## The elastic constant C11, elastic constant C12, lattice parameter a and Debye temperature of crystals of space group Pm-3n

The table below lists the elastic constant C11, elastic constant C12, lattice parameter a and Debye temperature of 15 crystals of space group Pm-3n, calculated with PBEsol in VASP 6.6.1.

| crystal | C11 (GPa) | C12 (GPa) | a (Å) | elastic Debye temperature (K) |
|---|---|---|---|---|
| Ta3Sb | 384.4 | 113.48 | 5.2422 | 310.7 |
| PtW3 | 622.4 | 174.40 | 4.9896 | 318.1 |
| Ti3Pt | 277.1 | 120.30 | 4.9768 | 352.9 |
| Nb3Pt | 410.8 | 131.78 | 5.1279 | 360.1 |
| V3Au | 381.8 | 127.14 | 4.8076 | 375.3 |
| Ti3Hg | 259.8 | 68.86 | 5.1212 | 388.4 |
| V3Pt | 433.3 | 145.15 | 4.7541 | 440.0 |
| Nb3Si | 352.3 | 118.62 | 5.0592 | 448.6 |
| Cr3Sn | 366.3 | 144.02 | 4.7314 | 472.8 |
| V3Ir | 486.5 | 148.11 | 4.7303 | 489.9 |
| V3Rh | 438.4 | 136.73 | 4.7193 | 528.0 |
| V3As | 392.2 | 123.31 | 4.6759 | 562.7 |
| Cr3Ga | 452.4 | 134.95 | 4.5340 | 589.6 |
| Cr3Ge | 477.7 | 143.45 | 4.5274 | 617.0 |
| Cr3Si | 522.4 | 141.99 | 4.4641 | 731.0 |

The elastic constant C11 and the elastic constant C12 tend to rise together: where the elastic constant C11 is higher, the elastic constant C12 is mostly higher too. Nb3Pt and Cr3Sn run against this tendency. Nb3Pt has the higher elastic constant C11 of the two (410.8 GPa and 366.3 GPa), while its elastic constant C12 is lower (131.78 GPa and 144.02 GPa). A further exception is Cr3Si against V3Pt: its elastic constant C11 is higher (522.4 GPa against 433.3 GPa), yet its elastic constant C12 is lower (141.99 GPa against 145.15 GPa). With 622.4 GPa, the elastic constant C11 of PtW3 is the highest in the table. That of Ti3Hg, 259.8 GPa, is the lowest. When one element is exchanged for the next member further down its group, as in Cr3Si 522.4 GPa, Cr3Ge 477.7 GPa, Cr3Sn 366.3 GPa, the elastic constant C11 drops each time.